**Computed volume per atom and density for a set of crystals that contain nitrogen**

The table below collects the calculated volume per atom and density of 15 crystals that contain nitrogen, obtained with PBEsol in VASP 6.6.1. Unlike the other columns, the mean atomic mass comes from the formula, not from the calculations.

```json
[
  {"crystal": "Ga2In4Sb5N (P3m1)", "mean atomic mass (u)": 101.8, "volume per atom (Å³)": 29.22, "density (g/cm³)": 5.8},
  {"crystal": "GaSb2N3 (P3m1)", "mean atomic mass (u)": 59.2, "volume per atom (Å³)": 16.76, "density (g/cm³)": 5.9},
  {"crystal": "Al2Ga2AsPN2 (Pm)", "mean atomic mass (u)": 40.9, "volume per atom (Å³)": 15.72, "density (g/cm³)": 4.3},
  {"crystal": "Na3Ga2Tl3N6 (P-6)", "mean atomic mass (u)": 64.7, "volume per atom (Å³)": 15.51, "density (g/cm³)": 6.9},
  {"crystal": "Al6AsP2N3 (P3m1)", "mean atomic mass (u)": 28.4, "volume per atom (Å³)": 15.26, "density (g/cm³)": 3.1},
  {"crystal": "Ca2LaTaN4 (I-4m2)", "mean atomic mass (u)": 57.0, "volume per atom (Å³)": 14.06, "density (g/cm³)": 6.7},
  {"crystal": "Sc2AgSnN4 (P-6m2)", "mean atomic mass (u)": 46.6, "volume per atom (Å³)": 13.66, "density (g/cm³)": 5.7},
  {"crystal": "YScN2 (C2)", "mean atomic mass (u)": 40.5, "volume per atom (Å³)": 12.77, "density (g/cm³)": 5.3},
  {"crystal": "Zr3CN2 (P2_1/m)", "mean atomic mass (u)": 52.3, "volume per atom (Å³)": 12.14, "density (g/cm³)": 7.2},
  {"crystal": "Ta5MoC3N3 (Imm2)", "mean atomic mass (u)": 89.9, "volume per atom (Å³)": 11.46, "density (g/cm³)": 13.0},
  {"crystal": "ZrHfNbN3 (I4mm)", "mean atomic mass (u)": 67.4, "volume per atom (Å³)": 11.23, "density (g/cm³)": 10.0},
  {"crystal": "Nb4CN3 (Imm2)", "mean atomic mass (u)": 53.2, "volume per atom (Å³)": 10.77, "density (g/cm³)": 8.2},
  {"crystal": "NbVCN (P4/mmm)", "mean atomic mass (u)": 42.5, "volume per atom (Å³)": 9.77, "density (g/cm³)": 7.2},
  {"crystal": "Ti2Nb3VN6 (P3m1)", "mean atomic mass (u)": 42.5, "volume per atom (Å³)": 9.76, "density (g/cm³)": 7.2},
  {"crystal": "V7WN8 (P-3m1)", "mean atomic mass (u)": 40.8, "volume per atom (Å³)": 8.64, "density (g/cm³)": 7.8}
]
```

Crystals with a higher density mostly have a smaller volume per atom. One exception is Ga2In4Sb5N: its density is higher than that of Al6AsP2N3 (5.8 g/cm³ against 3.1 g/cm³), yet its volume per atom, 29.22 Å³, is larger than that of Al6AsP2N3, 15.26 Å³. Ga2In4Sb5N is the denser of the two despite its larger volume per atom, because its atoms are heavier on average (101.8 u against 28.4 u for Al6AsP2N3). With 29.22 Å³, Ga2In4Sb5N has the largest volume per atom in the table, and V7WN8 has the smallest, at 8.64 Å³.